### Calculated maximum atomic spin moment and maximum gap near the Fermi level of point defects in crystals that contain hafnium

Here we have 7 point defects in crystals that contain hafnium. For each one the table gives the maximum atomic spin moment and maximum gap near the Fermi level. These are calculated values, from PBEsol runs in SIESTA.

| crystal | crystal structure | defect | max. spin moment of an atom (μB) | max. gap near the Fermi level (eV) |
|---|---|---|---|---|
| Hf2GeO6 | C222 | In-doped, cell of 36 atoms | 0.18 | 4.170 |
| ZrHfSi2O8 | I-4m2 | Si vacancy (site 1 of 2), cell of 35 atoms | 0.81 | 3.693 |
| Zr3HfO8 | Pmm2 | Nb-doped, cell of 24 atoms | 0.74 | 3.380 |
| Hf2SiSnO8 | I-4m2 | Hf vacancy (4-fold site), cell of 23 atoms | 0.53 | 2.469 |
| HfSiO4 | I4_1/amd | 25% Re | 2.08 | 1.529 |
| HfSnO4 | Cm | Sn vacancy (site 2 of 2), cell of 35 atoms | 0.95 | 1.469 |
| HfTiO4 | P2_1/m | P-doped, cell of 48 atoms | 0.16 | 1.344 |

Now compare maximum atomic spin moment and maximum gap near the Fermi level. In this table there is no clear relation between them.